This memo collects calculated minimum direct gap and formation energy for 10 crystals of three elements. The calculations were run with PBEsol in Quantum ESPRESSO. No calculation was needed for the mean atomic mass, since it follows from the formula.

```
crystal   structure  mean atomic mass (u)  minimum direct gap (eV)  formation energy (eV/atom)
Si3Ge4Sn       Pmm2                 61.69                      0.3                      0.0449
Cd7Se6S        Imm2                 92.34                      0.5                     -0.5640
Sc3In5N8        P-4                 51.31                      1.4                     -0.6629
Li2BrCl        Amm2                 32.31                      4.6                     -1.6866
Li7BiO6          R3                 25.25                      2.2                     -1.7049
NaIF2          R-3m                 46.97                      2.7                     -1.7299
LiTaO2     P6_3/mmc                 54.97                      1.9                     -2.4797
ZrSiO4       P2_1/c                 30.55                      2.7                     -3.0085
ZrSiO4           P2                 30.55                      4.7                     -3.0442
ZrHfO4         P2/c                 55.62                      4.2                     -3.5627
```

- The formation energy and the minimum direct gap mostly move in opposite directions. A crystal with a higher formation energy usually has a smaller minimum direct gap.
- One exception: Li2BrCl has a higher formation energy than LiTaO2 (-1.6866 eV/atom against -2.4797 eV/atom), while the minimum direct gap of Li2BrCl is larger (4.6 eV against 1.9 eV).
- The formation energy ranges from -3.5627 eV/atom for ZrHfO4 to 0.0449 eV/atom for Si3Ge4Sn.